For 9 crystals of space group R3, the table gives the minimum direct gaps as calculated with PBE0 in VASP. We use crystal structures that were previously relaxed with r2SCAN. The mean atomic mass follows from the formula alone and is not a result of the calculations.

```
crystal   mean atomic mass (u)  minimum direct gap (eV)
In7As6P                   91.7                    1.189
Ga7As6P                   69.2                    2.276
Cd6Se5S                   91.8                    2.354
Al7As6P                   47.8                    3.429
Y2GaTlO6                  54.8                    3.776
Li7VO6                    14.0                    3.970
Li7BiO6                   25.3                    4.561
Li7NbO6                   17.0                    6.405
Li7SbO6                   19.0                    6.465
```

Li7SbO6 has the largest minimum direct gap in the table (6.465 eV), and In7As6P has the smallest minimum direct gap (1.189 eV). In most cases, the crystal with the larger minimum direct gap has the lower mean atomic mass. The tendency does not hold for Li7SbO6 and Li7VO6. With a minimum direct gap of 6.465 eV, Li7SbO6 exceeds Li7VO6 (3.970 eV) in this respect, but its mean atomic mass of 19.0 u is higher than that of Li7VO6, which is 14.0 u. In the series Al7As6P 3.429 eV, Ga7As6P 2.276 eV, In7As6P 1.189 eV, where only one element moves down its group, the minimum direct gap falls at every step.